Computed lattice parameter a and Fermi velocity across crystals with the zinc-blende structure

For 7 crystals with the zinc-blende structure, the table gives lattice parameter a and Fermi velocity. The values come from LDA calculations that I run in GPAW. The column with the mean atomic mass needs no calculation beyond the formula.

| crystal | mean atomic mass (u) | a (Å) | mean Fermi velocity (×10⁵ m/s) |
|---|---|---|---|
| MoC | 54 | 4.6067 | 4.00 |
| NiSb | 90 | 5.5470 | 7.28 |
| FeN | 35 | 4.1544 | 3.77 |
| GaGe | 71 | 5.6612 | 7.79 |
| TaN | 97 | 4.6748 | 4.06 |
| InGe | 94 | 6.0307 | 7.28 |
| InSi | 71 | 5.9393 | 7.25 |

On the whole, the Fermi velocity rises with the lattice parameter a: where the lattice parameter a is larger, the Fermi velocity tends to be higher too. Compare InGe with GaGe. The lattice parameter a is 6.0307 Å for InGe and 5.6612 Å for GaGe. The Fermi velocity is 7.28 ×10⁵ m/s and 7.79 ×10⁵ m/s. So InGe has the larger lattice parameter a and yet the lower Fermi velocity.